**Calculated surface energy, minimum direct gap and mean nearest-neighbour distance of films with (110) faces**

Below are 13 films with (110) faces. For each one the surface energy, minimum direct gap and mean nearest-neighbour distance were calculated with PBEsol, using GPAW.

| crystal | crystal structure | film | surface energy (J/m²) | minimum direct gap (eV) | mean nearest-neighbour distance (Å) |
|---|---|---|---|---|---|
| LiI(110) | rock salt | 12.8 Å | 0.23 | 3.72 | 2.8157 |
| InSb(110) | zinc blende | 11.5 Å | 0.45 | 0.61 | 2.8032 |
| CsRbCl2(110) | P4/mmm | 10.1 Å | 0.10 | 4.61 | 3.3013 |
| GaAs(110) | zinc blende | 18.1 Å | 0.69 | 0.81 | 2.4542 |
| TaAlO4(110) | I4_1md | 9.2 Å | 1.24 | 3.01 | 1.8733 |
| ZrO2(110) | I4_1/amd | 5.7 Å | 1.45 | 3.89 | 1.9537 |
| CaYAsS(110) | P4/mmm | 8.5 Å | 0.66 | 0.34 | 2.8105 |
| CdTe(110) | zinc blende | 9.2 Å | 0.27 | 1.44 | 2.7580 |
| LuAuSn(110) | half-Heusler | 4.6 Å | 1.28 | 0.32 | 2.7501 |
| InP(110) | zinc blende | 8.4 Å | 0.69 | 1.28 | 2.5204 |
| NaCl(110) | rock salt | 11.9 Å | 0.35 | 4.37 | 2.7352 |
| ZnS(110) | zinc blende | 3.8 Å | 0.44 | 2.82 | 2.2385 |
| InAgSe2(110) | I-42d | 4.3 Å | 0.30 | 1.95 | 2.5286 |

Of all the crystals, ZrO2(110) has the highest surface energy. It is 1.45 J/m². At the other end stands CsRbCl2(110), with 0.10 J/m². Crystals with a higher surface energy mostly have a smaller mean nearest-neighbour distance. LuAuSn(110) has a higher surface energy than ZnS(110) (1.28 J/m² against 0.44 J/m²). Yet its mean nearest-neighbour distance is larger: 2.7501 Å against 2.2385 Å.